Calculations with PET-MAD-S 1.6 in UPET gave the volume per atom, formation energy and density of 9 crystals that contain hafnium, which the table reports. The calculations do not determine the mean atomic mass, which the formula gives.

\begin{tabular}{lrrrrr}
\hline
crystal & structure & volume per atom (Å³) & mean atomic mass (u) & formation energy (eV/atom) & density (g/cm³) \\
\hline
HfTiSi3Ge & C2 & 15.462 & 63.9 & -0.4458 & 6.9 \\
ZrHf2N4 & spinel & 13.208 & 72.0 & -1.9181 & 9.1 \\
ScHf3N4 & Pm-3m & 11.545 & 79.6 & -2.0355 & 11.4 \\
HfTa4NbC6 & P3m1 & 11.332 & 88.9 & -0.8038 & 13.0 \\
Hf4BN3 & Pm-3m & 12.200 & 95.8 & -1.6498 & 13.0 \\
Hf4Al2CN & P-3m1 & 16.006 & 99.2 & -0.9824 & 10.3 \\
HfSi & Cmcm & 17.606 & 103.3 & -0.4531 & 9.7 \\
Hf5Ge2SnC2 & R3m & 20.524 & 118.0 & -0.0802 & 9.6 \\
BaLu2Hf & P-6m2 & 30.313 & 166.4 & 0.2330 & 9.1 \\
\hline
\end{tabular}

BaLu2Hf shows the highest formation energy in the table, 0.2330 eV/atom. The lowest formation energy, −2.0355 eV/atom, belongs to ScHf3N4. The volume per atom and the formation energy tend to rise together: where the volume per atom is larger, the formation energy is mostly higher as well. The tendency does not hold for ZrHf2N4 compared with HfTa4NbC6. Although the volume per atom of ZrHf2N4 is larger, at 13.208 Å³ against 11.332 Å³, its formation energy of −1.9181 eV/atom is lower than the −0.8038 eV/atom of HfTa4NbC6. The mean formation energy is −1.6464 eV/atom among the 4 crystals that contain nitrogen and −0.3100 eV/atom among the others. For ScHf3N4 and HfTa4NbC6, the volume per atom nearly coincides (11.545 Å³, 11.332 Å³), while the formation energy separates them (−2.0355 eV/atom, −0.8038 eV/atom).